Using VASP with rev-vdW-DF2, we calculated the net spin moments per atom for 10 crystals that contain oxygen. The table shows what came out. Before these calculations, the structures were relaxed with a different method, PBEsol. Unlike the other columns, the mean atomic mass is not calculated here but taken from the formula.

| crystal | mean atomic mass (u) | net moment per atom (μB) |
|---|---|---|
| LiFeNO4 (Pnma) | 20.11 | 0.57 |
| BaSrRu2O6 (Imm2) | 52.31 | 0.34 |
| TiV2AgO6 (Cm) | 35.36 | 0.30 |
| NaVNiO4 (Cmcm) | 28.09 | 0.28 |
| BaVSO2 (Pmm2) | 50.47 | 0.16 |
| NaVCuO4 (Cmcm) | 28.78 | 0.15 |
| Ba2NiB6O12 (R-3) | 28.10 | 0.10 |
| LiCrO2 (C2/m) | 22.73 | 0.00 |
| CrAuO2 (C2/m) | 70.24 | 0.00 |
| NaCrO2 (C2/m) | 26.75 | 0.00 |

Knowing the mean atomic mass of a crystal here tells us little about its net spin moment per atom. The 3 crystals that contain chromium have a mean net spin moment per atom of 0.00 μB, the others one of 0.27 μB.